Using UPET with PET-OMAD-S, the entropy at 298 K, Grüneisen parameter and longitudinal speed of sound were calculated for 16 crystals of space group Pm-3m, and the results are collected in the table below.

| crystal | entropy at 298 K (J/(K·mol of atoms)) | Grüneisen parameter at 300 K | longitudinal speed of sound (km/s) |
|---|---|---|---|
| Ti4C3N | 13 | 1.48 | 9.701 |
| Ti3GaN4 | 16 | 1.41 | 9.644 |
| ZrTi3C4 | 15 | 1.26 | 8.747 |
| Sc3InN4 | 18 | 1.87 | 8.314 |
| TiTa3C4 | 19 | 1.93 | 6.420 |
| ZrTa3C4 | 20 | 1.79 | 6.271 |
| Ni3IrSi8 | 22 | 1.80 | 6.263 |
| Ca3SbN | 30 | 1.35 | 5.858 |
| Ni3PtSi8 | 23 | 1.77 | 5.765 |
| K4H3Cl | 32 | 0.53 | 4.566 |
| Sr3SnO | 39 | 1.68 | 4.375 |
| Mg3PbSe4 | 40 | 2.22 | 4.244 |
| Ca4Te3Se | 40 | 1.91 | 4.077 |
| K8SeS3 | 41 | 1.29 | 4.033 |
| Lu3TlC | 40 | 1.44 | 3.861 |
| Rb4BrCl3 | 50 | 1.68 | 2.941 |

Looking at the longitudinal speed of sound, the two ends of the range are Ti4C3N with 9.701 km/s and Rb4BrCl3 with 2.941 km/s. When the crystals are compared, those with a higher longitudinal speed of sound usually show a lower entropy at 298 K, though there may be exceptions. An exception is Ti3GaN4: its longitudinal speed of sound is higher than that of ZrTi3C4 (9.644 km/s against 8.747 km/s), yet its entropy at 298 K is higher (16 J/(K·mol of atoms) against 15 J/(K·mol of atoms)). The 4 crystals that contain titanium have a mean longitudinal speed of sound of 8.628 km/s, while the others have a mean longitudinal speed of sound of 5.047 km/s.